### Table of density and maximum zone-centre phonon frequency without LO shift for crystals that contain bismuth

We calculated the density and maximum zone-centre phonon frequency without LO shift of 18 crystals that contain bismuth with SevenNet-0, using SevenNet, and collected the results in this table.

| crystal | density (g/cm³) | max. phonon at Γ, no LO shift (cm⁻¹) |
|---|---|---|
| Sr2TaBiO6 (P4/mmm) | 7.058 | 731 |
| KNb2BiO6 (I-42m) | 6.561 | 703 |
| FeRuBi2O6 (P4/mmm) | 8.925 | 635 |
| La2AlBiO6 (C2/m) | 7.166 | 597 |
| ZnSnBi2O6 (R3) | 8.283 | 584 |
| CrIrBi2O6 (P4mm) | 9.701 | 573 |
| Sc6InBiN8 (C2/m) | 6.016 | 563 |
| InBiOF5 (C2/m) | 5.830 | 560 |
| Ba3Ca3AlBiO2 (P-4m2) | 4.634 | 319 |
| AlInBiAs (Pm) | 5.694 | 285 |
| Mg10AlBi (C2) | 2.883 | 214 |
| Mn2BiSb (P-6m2) | 8.382 | 213 |
| In2Pd3Bi2 (C2/m) | 10.151 | 159 |
| BaPd2BiSb (Pmm2) | 8.617 | 155 |
| SrBi2Se6 (P-31m) | 5.520 | 154 |
| LaBi (rock salt) | 7.866 | 83 |
| AgAu2Bi (F-43m) | 13.992 | 81 |
| NaTl2Bi (Heusler) | 8.427 | 73 |

There is no clear connection between the density and the maximum zone-centre phonon frequency without LO shift for these crystals. At 13.992 g/cm³, the density of AgAu2Bi is the highest density here. The lowest density is that of Mg10AlBi, at 2.883 g/cm³. ZnSnBi2O6 and NaTl2Bi nearly match in density (8.283 g/cm³ and 8.427 g/cm³), while their values of maximum zone-centre phonon frequency without LO shift, 584 cm⁻¹ and 73 cm⁻¹, are clearly apart. The 4 crystals that contain aluminium have a mean density of 5.094 g/cm³, the others one of 8.238 g/cm³.